Crystals that contain magnesium: elastic constant C11, elastic constant C44, transverse speed of sound and formation energy

Listed below are 12 crystals that contain magnesium together with their elastic constant C11, elastic constant C44, transverse speed of sound and formation energy, each obtained from a PBEsol calculation in VASP 6.6.1.

```
crystal      structure  C11 (GPa)  C44 (GPa)  transverse speed of sound (km/s)  formation energy (eV/atom)
MgHf2ZnO6           R3     303.50      50.47                              2.82                       −2.99
MgCuP           P4/nmm     182.50      60.19                              3.27                       −0.45
MgZn2CdO4          R3m     174.90      24.77                              2.44                       −1.64
MgZr2As3Cl      P4/mmm     142.54      27.65                              2.94                       −0.96
MgTiS3             R-3     130.37      32.54                              3.40                       −1.33
Mg2ZrO4          I-42d      88.69      44.86                              2.76                       −2.93
MgHg4S5          I-4m2      88.01      24.14                              1.56                       −0.42
Mg3Ni       Cu3Au type      78.50      56.04                              3.15                        0.03
MgHgSe2          P-6m2      76.11      15.67                              1.46                       −0.61
Mg3Sb       Cu3Au type      63.18      21.86                              2.24                       −0.19
Mg3H2Cl4        I4/mmm      54.04       8.74                              2.85                       −1.20
Mg2AlAgTe4       I-42m      53.84      18.01                              1.73                       −0.55
```

Of the crystals listed, MgHf2ZnO6 has the highest elastic constant C11, at 303.50 GPa, and Mg2AlAgTe4 the lowest elastic constant C11, at 53.84 GPa. Crystals with a higher elastic constant C44 tend, on the whole, to have a higher elastic constant C11 as well. Mg3Ni and MgZn2CdO4 illustrate an exception: the elastic constant C44 of Mg3Ni (56.04 GPa) is higher than that of MgZn2CdO4 (24.77 GPa), but the elastic constant C11 of Mg3Ni (78.50 GPa) is lower than that of MgZn2CdO4 (174.90 GPa). Averaged over the 3 crystals that contain oxygen, the elastic constant C11 is 189.03 GPa. For the remaining crystals the average is 96.57 GPa.